## Summary: mean nearest-neighbour distance and density of crystals that contain hafnium

Using Quantum ESPRESSO with vdW-DF-cx, I calculated the mean nearest-neighbour distance and density of 8 crystals that contain hafnium, and these are the values. I list the mean atomic mass for reference. It comes from the formula, not from the calculations.

```
crystal     structure  mean nearest-neighbour distance (Å)  mean atomic mass (u)  density (g/cm³)
HfB2           P6/mmm                                2.036                 66.70            11.36
HfNbCN         P4/mmm                                2.228                 74.35            10.90
Hf2Nb2PC2N     I4/mmm                                2.253                 76.47             9.94
HfNbPC         P4/mmm                                2.418                 78.60             9.17
Hf3TiN4         Pm-3m                                2.222                 79.92            12.10
HfC         rock salt                                2.310                 95.25            12.82
HfAl           P4/mmm                                2.947                102.74             9.34
Hf2SiGe          Pmmm                                2.711                114.42            10.63
```

Of all entries, HfAl shows the largest mean nearest-neighbour distance, at 2.947 Å, while the smallest mean nearest-neighbour distance belongs to HfB2, at 2.036 Å. As a tendency, I see a higher mean atomic mass in the crystals whose mean nearest-neighbour distance is larger. One exception is Hf2Nb2PC2N: its mean nearest-neighbour distance is larger than that of Hf3TiN4 (2.253 Å against 2.222 Å), yet its mean atomic mass is lower (76.47 u against 79.92 u).